Table of bulk modulus, density, volume per atom and Debye temperature for crystals of space group Pa-3

This table holds bulk modulus, density, volume per atom and Debye temperature for 9 crystals of space group Pa-3. The values come from rev-vdW-DF2 calculations run in VASP.

```
crystal  bulk modulus (GPa)  density (g/cm³)  volume per atom (Å³)  elastic Debye temperature (K)
RuS2                    180            6.146                14.876                            603
RuSe2                   146            8.051                17.808                            436
TiS2                    108            3.482                17.799                            426
WS2                     154            8.029                17.095                            354
MgSe2                    53            4.480                22.517                            309
TiSe2                    90            5.474                20.809                            295
WSe2                    129            9.473                19.971                            289
TiTe2                    69            6.368                26.343                            226
HfTe2                    70            8.151                29.450                            197
```

Crystals with a higher bulk modulus mostly have a smaller volume per atom. HfTe2 and MgSe2 go against this. The bulk modulus is 70 GPa for HfTe2 and 53 GPa for MgSe2, while the volume per atom is 29.450 Å³ for HfTe2 and 22.517 Å³ for MgSe2, so HfTe2 has the larger volume per atom despite its higher bulk modulus.

The 3 crystals that contain sulfur have a mean bulk modulus of 147 GPa. The others average 93 GPa. Replacing one element by its heavier group neighbours, as in TiS2 108 GPa, TiSe2 90 GPa, TiTe2 69 GPa, decreases the bulk modulus each time.